All density of states near the Fermi level and defect formation energy values for the 11 point defects in crystals that contain niobium below were calculated in the unnamed code at the PBEsol level.

```
crystal     crystal structure                                               defect  DOS within 0.4 eV of the Fermi level (states/eV per atom)  defect formation energy (eV)
Ta3Nb                   Fm-3m          Ta vacancy (next to 8 Ta), cell of 31 atoms                                                        1.2                           3.1
Nb3AlC2              P6_3/mmc           Nb vacancy (3-fold site), cell of 47 atoms                                                        0.3                           4.1
Zr3NbN4                  Cmmm           Zr vacancy (site 1 of 2), cell of 31 atoms                                                        0.3                           3.0
ZrHf3Nb4N8              P-6m2  N vacancy (next to 3 Hf and 3 Nb), cell of 31 atoms                                                        0.4                           3.1
Ti2NbWO8                   Cm     W-on-Ti antisite (site 1 of 2), cell of 36 atoms                                                        0.3                           4.1
NbW2CN2                    C2                          W vacancy, cell of 23 atoms                                                        0.2                           1.8
NbWSi2C4                 P3m1           Si vacancy (site 1 of 2), cell of 31 atoms                                                        0.4                           6.2
Nb2Cr2CN               P2_1/m           Cr vacancy (next to 1 C), cell of 23 atoms                                                        0.5                           3.3
TaNbAl6                  Cmmm    Ta-on-Al antisite (site 2 of 3), cell of 32 atoms                                                        0.3                           1.7
Ta2NbN3                 P-62c                  Ta-on-Nb antisite, cell of 36 atoms                                                        0.1                           0.0
Nb6AlGa                  Pm-3                  Al-on-Nb antisite, cell of 32 atoms                                                        1.0                          -0.5
```

Of all the crystals in the table, the Si vacancy in NbWSi2C4 shows the highest defect formation energy (6.2 eV) and the Al-on-Nb antisite in Nb6AlGa the lowest (-0.5 eV). Across these entries, the density of states near the Fermi level does not follow the defect formation energy in any recognizable way. A mean defect formation energy of 4.0 eV is found for the 3 crystals that contain tungsten, against 2.2 eV for all other entries. All defects considered here are neutral, with energies given for atoms exchanged with the pure elements.